Calculations with MACE-MPA-0 in MACE give the outward shift of the neighbours and maximum shift of a host atom listed below for 6 point defects in crystals that contain iron.

| crystal | crystal structure | defect | mean outward shift of neighbours (Å) | max. shift of a host atom (Å) |
|---|---|---|---|---|
| FeRuBi2O6 | R3 | Bi vacancy (site 1 of 2), cell of 29 atoms | 0.28 | 0.71 |
| BiFeO3 | R3c | Bi-on-Fe antisite, cell of 30 atoms | 0.23 | 0.27 |
| Cr2FeS4 | spinel | Cr vacancy, cell of 27 atoms | 0.10 | 0.11 |
| FeSi | P2_13 | Si-on-Fe antisite, cell of 32 atoms | 0.03 | 0.19 |
| Lu2Al3Fe | R-3m | Lu vacancy, cell of 23 atoms | 0.01 | 0.21 |
| Mn3Fe5 | Im-3m | Fe vacancy (next to 8 Fe), cell of 31 atoms | -0.10 | 0.10 |

The table shows a tendency for the maximum shift of a host atom to be larger in crystals whose outward shift of the neighbours is larger. An exception is found in the Cr vacancy in Cr2FeS4 and the Lu vacancy in Lu2Al3Fe: although the outward shift of the neighbours of the Cr vacancy in Cr2FeS4 is larger (0.10 Å against 0.01 Å), its maximum shift of a host atom is smaller than that of the Lu vacancy in Lu2Al3Fe (0.11 Å against 0.21 Å). The largest outward shift of the neighbours in the table belongs to the Bi vacancy in FeRuBi2O6, at 0.28 Å, and the smallest to the Fe vacancy in Mn3Fe5, at -0.10 Å.